Carbon-doped crystals: substitution energy and maximum gap near the Fermi level

For 17 carbon-doped crystals, the table gives the substitution energy and maximum gap near the Fermi level as obtained from PBEsol calculations carried out with VASP.

```
crystal,crystal structure,defect,substitution energy (eV),max. gap near the Fermi level (eV)
ScAl2GaN4,Pm,"C-doped, +3% biaxial strain in the (010) plane, cell of 32 atoms",4.2,2.0
Sr2NCl,R-3m,"C-doped, +1% biaxial strain in the (0001) plane, cell of 28 atoms",4.0,0.9
Si5GeN8,I-4,"C-doped, cell of 28 atoms",3.2,2.2
Ga2AsP,R3m,"C-doped, cell of 32 atoms",2.4,0.7
Al5GaN6,P31m,"C-doped, cell of 36 atoms",4.9,3.2
Si3Sn3N8,P-6,"C-doped, cell of 28 atoms",3.7,0.6
Sc2InN3,Immm,"C-doped, cell of 30 atoms",3.9,0.9
GaAl3N4,Pm-3m,"C-doped, cell of 32 atoms",4.4,1.5
Ga5As3P2,R3m,"C-doped, cell of 40 atoms",2.8,0.7
Al2InN3,P6_3mc,"C-doped, cell of 36 atoms",3.7,0.9
Sc3In2N5,C2/m,"C-doped, cell of 30 atoms",3.9,1.2
Ge3Sn3N8,P-6,"C-doped, cell of 28 atoms",2.8,0.3
BN,Cmc2_1,"C-doped, +1% biaxial strain in the (11-20) plane, cell of 32 atoms",4.6,4.4
Sc2GaIn2N5,R3m,"C-doped, cell of 40 atoms",3.6,0.7
Al5InN6,P3m1,"C-doped, cell of 48 atoms",3.6,0.9
Al3P2N,C222,"C-doped, cell of 24 atoms",2.9,0.2
TiSi2Ge3N8,Pm,"C-doped, cell of 42 atoms",3.7,1.0
```

- The maximum gap near the Fermi level ranges from 0.2 eV for C-doped Al3P2N to 4.4 eV for C-doped BN.
- As a rule, though not always, a crystal with a larger maximum gap near the Fermi level also has a higher substitution energy.
- C-doped Si5GeN8 and C-doped Sr2NCl go against this trend. C-doped Si5GeN8 has the larger maximum gap near the Fermi level of the two (2.2 eV against 0.9 eV), yet its substitution energy, 3.2 eV, is lower than that of C-doped Sr2NCl, 4.0 eV.

Each defect is neutral, and its energy is given for atoms exchanged with the pure elements.